This table brings together the minimum direct gaps of 8 crystals that contain lead. The numbers come from calculations with r2SCAN in GPAW. All calculations start from structures relaxed earlier with PBE. Mean atomic masses are included for reference. They come from the formulas, not from the calculations.

```json
[
  {"crystal": "PbTiO3 (P4mm)", "minimum direct gap (eV)": 3.259, "mean atomic mass (u)": 60.6},
  {"crystal": "CsPbCl3 (Amm2)", "minimum direct gap (eV)": 2.717, "mean atomic mass (u)": 89.3},
  {"crystal": "Pb5Se4S (Immm)", "minimum direct gap (eV)": 0.682, "mean atomic mass (u)": 138.4},
  {"crystal": "ZrHfPb2O6 (I4/m)", "minimum direct gap (eV)": 2.722, "mean atomic mass (u)": 78.0},
  {"crystal": "Zr2SnPbO6 (P4/mmm)", "minimum direct gap (eV)": 2.416, "mean atomic mass (u)": 60.4},
  {"crystal": "Pb6TeSe4S (P-6m2)", "minimum direct gap (eV)": 1.133, "mean atomic mass (u)": 143.2},
  {"crystal": "ScTaPb2O6 (Pmm2)", "minimum direct gap (eV)": 3.202, "mean atomic mass (u)": 73.6},
  {"crystal": "SnPb3Te4 (P4/mmm)", "minimum direct gap (eV)": 0.607, "mean atomic mass (u)": 156.3}
]
```

Among these crystals, PbTiO3 has the largest minimum direct gap, at 3.259 eV, while SnPb3Te4 has the smallest minimum direct gap, at 0.607 eV. There is a general tendency for a higher mean atomic mass to come with a smaller minimum direct gap, with some exceptions.

Compare ZrHfPb2O6 with Zr2SnPbO6: the mean atomic mass is higher for ZrHfPb2O6 (78.0 u against 60.4 u), while the minimum direct gap is larger (2.722 eV against 2.416 eV). Of all the crystals, 4 contain oxygen. Their mean minimum direct gap is 2.900 eV, against 1.285 eV for the remaining ones.